Calculated change in volume per atom and distance to the site's neighbours of titanium-doped crystals

Listed below are the change in volume per atom and distance to the site's neighbours of 18 titanium-doped crystals, as calculated with PBE using VASP 6.6.1.

```
crystal     crystal structure                                                             defect  change in volume (%)  mean distance to neighbours (Å)
Al2GaN3                    Pm                                         Ti-doped, cell of 24 atoms                   0.9                            1.981
ZrHfN2                 P4/mmm                                         Ti-doped, cell of 32 atoms                  -1.2                            2.229
KNbH3                    R-3m  Ti-doped, −1% biaxial strain in the (111) plane, cell of 35 atoms                  -0.1                            1.978
YSc2N3                   C2/m                                         Ti-doped, cell of 24 atoms                  -1.8                            2.217
SrNbRu2Si2               P4mm                                         Ti-doped, cell of 24 atoms                  -0.3                            2.810
ZrN                 rock salt                                         Ti-doped, cell of 32 atoms                  -1.1                            2.249
YTaO4                    P2/c                                         Ti-doped, cell of 24 atoms                  -1.2                            2.052
Bi2SeO2                I4/mmm                                         Ti-doped, cell of 25 atoms                  -1.8                            1.976
YAl3N4                   C2/m                                         Ti-doped, cell of 32 atoms                  -0.1                            2.174
ZrNi5                   F-43m                                         Ti-doped, cell of 24 atoms                  -1.5                            2.763
HfO2                 P4_2/nmc  Ti-doped, −3% biaxial strain in the (001) plane, cell of 24 atoms                  -0.5                            1.889
YC2                      Immm  Ti-doped, +1% biaxial strain in the (100) plane, cell of 24 atoms                  -2.1                            2.516
Sn2TeS3                  Ima2                                         Ti-doped, cell of 24 atoms                  -1.5                            2.580
ScHf3                P6_3/mmc                                         Ti-doped, cell of 24 atoms                  -1.1                            3.131
TaNbO5                     Cm                                         Ti-doped, cell of 28 atoms                  -0.8                            2.008
Sc2AlN3                  P2/m                                         Ti-doped, cell of 24 atoms                  -2.1                            2.131
NaLiNb2O6                  R3                                         Ti-doped, cell of 40 atoms                  -0.3                            1.865
GaBi              zinc blende                                         Ti-doped, cell of 32 atoms                   0.3                            2.788
```

The change in volume per atom does not follow the distance to the site's neighbours in any clear way for these crystals. The distance to the site's neighbours ranges from 1.865 Å for Ti-doped NaLiNb2O6 to 3.131 Å for Ti-doped ScHf3.